## Computed minimum direct gaps across a set of crystals of space group P-4m2

Using PySCF 2.15.1, the minimum direct gaps of the 13 crystals of space group P-4m2 collected in this table were computed with B3LYP. For every crystal, the structure entering these calculations had first been relaxed with PBEsol. The mean atomic mass is not a calculated result but follows directly from the chemical formula.

```
crystal,mean atomic mass (u),minimum direct gap (eV)
HgCdSe2,117.74,0.79
In2AsP,83.88,1.09
Cd2TeSe,107.85,1.57
InAlSb2,96.33,1.64
TiSiC2,24.99,1.98
GaBP2,35.62,2.15
Ga2AsP,61.34,2.21
Al2AsP,39.96,2.93
GaAlP2,39.66,3.09
ScInN2,46.95,3.38
GeSiC2,31.18,3.45
ScNbO4,33.64,3.80
NbGaO4,37.77,3.95
```

Of all entries, HgCdSe2 has the smallest minimum direct gap at 0.79 eV, whereas NbGaO4 reaches 3.95 eV, the largest minimum direct gap listed. In most cases, a larger minimum direct gap goes together with a lower mean atomic mass.

One deviation concerns ScInN2 and TiSiC2, where the minimum direct gap is larger for ScInN2 (3.38 eV, compared with 1.98 eV for TiSiC2) but the mean atomic mass of ScInN2 (46.95 u) is higher than that of TiSiC2 (24.99 u). In Al2AsP 2.93 eV, Ga2AsP 2.21 eV, In2AsP 1.09 eV, only one element changes, moving down its group, and the minimum direct gap goes down with each step.